**Density of states near the Fermi level, maximum atomic spin moment and degree of spin polarisation near the Fermi level of crystals of space group Fm-3m**

We report the density of states near the Fermi level, maximum atomic spin moment and degree of spin polarisation near the Fermi level of 9 crystals of space group Fm-3m, calculated at the r2SCAN level with VASP. The crystal structures were relaxed beforehand with LDA.

```json
[
  {"crystal": "Cs2TlNiF6", "DOS within 0.2 eV of the Fermi level (states/eV per atom)": 0.15, "max. spin moment of an atom (μB)": 1.272, "degree of spin polarisation (%)": 99.78},
  {"crystal": "Mn6ZnGaN2", "DOS within 0.2 eV of the Fermi level (states/eV per atom)": 0.69, "max. spin moment of an atom (μB)": 2.865, "degree of spin polarisation (%)": 23.12},
  {"crystal": "Ba2FeCoO6", "DOS within 0.2 eV of the Fermi level (states/eV per atom)": 0.40, "max. spin moment of an atom (μB)": 2.898, "degree of spin polarisation (%)": 59.81},
  {"crystal": "La2MnRuO6", "DOS within 0.2 eV of the Fermi level (states/eV per atom)": 0.30, "max. spin moment of an atom (μB)": 2.847, "degree of spin polarisation (%)": 29.30},
  {"crystal": "Sr2FeCoO6", "DOS within 0.2 eV of the Fermi level (states/eV per atom)": 0.42, "max. spin moment of an atom (μB)": 2.989, "degree of spin polarisation (%)": 64.99},
  {"crystal": "La2TiMnO6", "DOS within 0.2 eV of the Fermi level (states/eV per atom)": 0.28, "max. spin moment of an atom (μB)": 1.483, "degree of spin polarisation (%)": 96.00},
  {"crystal": "Mn6GaAgN2", "DOS within 0.2 eV of the Fermi level (states/eV per atom)": 0.59, "max. spin moment of an atom (μB)": 3.058, "degree of spin polarisation (%)": 31.70},
  {"crystal": "Cr3Te", "DOS within 0.2 eV of the Fermi level (states/eV per atom)": 0.85, "max. spin moment of an atom (μB)": 1.058, "degree of spin polarisation (%)": 18.33},
  {"crystal": "La2AlFeO6", "DOS within 0.2 eV of the Fermi level (states/eV per atom)": 0.69, "max. spin moment of an atom (μB)": 2.531, "degree of spin polarisation (%)": 35.09}
]
```

Among these crystals, Mn6GaAgN2 has the largest maximum atomic spin moment (3.058 μB) and Cr3Te the smallest (1.058 μB). We find no clear connection between the density of states near the Fermi level and the maximum atomic spin moment in this set. The mean maximum atomic spin moment comes to 2.806 μB across the 3 crystals that contain iron, and to 2.097 μB across the others.

The calculations say nothing about whether each of these crystals can be made, and a few are so far only on paper.